# Computed mean nearest-neighbour distance, density of states near the Fermi level and surface energy for films with (001) faces

For 7 films with (001) faces, the table gives mean nearest-neighbour distance, density of states near the Fermi level and surface energy as calculated with optB88-vdW in SIESTA 5.4.2.

| crystal | crystal structure | film | mean nearest-neighbour distance (Å) | DOS within 0.2 eV of the Fermi level (states/eV per atom) | surface energy (J/m²) |
|---|---|---|---|---|---|
| Ag3Sn(001) | Pmmn | 10.5 Å | 2.929 | 0.31 | 0.83 |
| IrTe2(001) | C2/m | 9.0 Å | 2.638 | 0.33 | 0.96 |
| InN(001) | rock salt | 9.3 Å | 2.349 | 0.27 | 1.01 |
| CdAg2(001) | Immm | 9.0 Å | 2.895 | 0.27 | 1.16 |
| ScAg2(001) | I4/mmm | 4.5 Å | 2.950 | 0.83 | 1.36 |
| NiSi(001) | Pnma | 11.2 Å | 2.299 | 0.40 | 2.05 |
| FeRu(001) | Fd-3m | 5.5 Å | 2.502 | 1.67 | 2.92 |

The density of states near the Fermi level and the surface energy tend to rise together: a crystal whose density of states near the Fermi level is higher usually has a higher surface energy. IrTe2(001) runs against this: its density of states near the Fermi level is higher than that of CdAg2(001) (0.33 states/eV per atom against 0.27 states/eV per atom), yet its surface energy, 0.96 J/m², is lower than the 1.16 J/m² of CdAg2(001). With 2.92 J/m², FeRu(001) has the highest surface energy in the table, while Ag3Sn(001) has the lowest, 0.83 J/m².